Below are 14 crystals that contain fluorine with their heat capacity at 300 K, Poisson's ratio, Grüneisen parameter and linear thermal expansion coefficient at 300 K, all computed with PET-OMAD-S using UPET 0.3.1.

\begin{tabular}{lrrrrr}
\hline
crystal & structure & isobaric heat capacity at 300 K (J/(K·mol of atoms)) & Poisson's ratio & Grüneisen parameter at 300 K & linear thermal expansion at 300 K (×10⁻⁶/K) \\
\hline
SrBrF & P4/nmm & 24.48 & 0.275 & 1.639 & 24 \\
RbKF2 & P4/mmm & 25.75 & 0.267 & 1.959 & 43 \\
BaPb3F8 & Pm-3m & 25.42 & 0.380 & 2.879 & 29 \\
Ba3SrF8 & Pm-3m & 24.04 & 0.320 & 1.835 & 21 \\
AlF3 & R-3c & 19.15 & -0.013 & 0.737 & 23 \\
KHF2 & I4/mcm & 18.74 & 0.287 & 1.665 & 44 \\
CsRbF2 & P4/mmm & 25.98 & 0.293 & 1.974 & 41 \\
Rb3KF4 & Pm-3m & 25.07 & 0.284 & 1.549 & 32 \\
CsCaF3 & cubic perovskite & 23.45 & 0.261 & 1.400 & 19 \\
CaPbF4 & P4/mmm & 24.02 & 0.331 & 2.188 & 24 \\
CsRb3F4 & Pm-3m & 25.39 & 0.284 & 1.648 & 35 \\
CaF2 & Pnma & 22.56 & 0.317 & 1.544 & 20 \\
K4HF3 & Pm-3m & 23.64 & 0.247 & 1.702 & 41 \\
K2HF & P4/mmm & 21.88 & 0.225 & 1.389 & 38 \\
\hline
\end{tabular}

Of all entries, BaPb3F8 reaches the highest Poisson's ratio, 0.380, while AlF3 has the lowest Poisson's ratio, -0.013. On the whole, the Poisson's ratio is higher for crystals whose Grüneisen parameter is larger. The tendency fails for RbKF2 compared with CaF2. Its Grüneisen parameter is larger (1.959 against 1.544), but its Poisson's ratio is lower (0.267 against 0.317).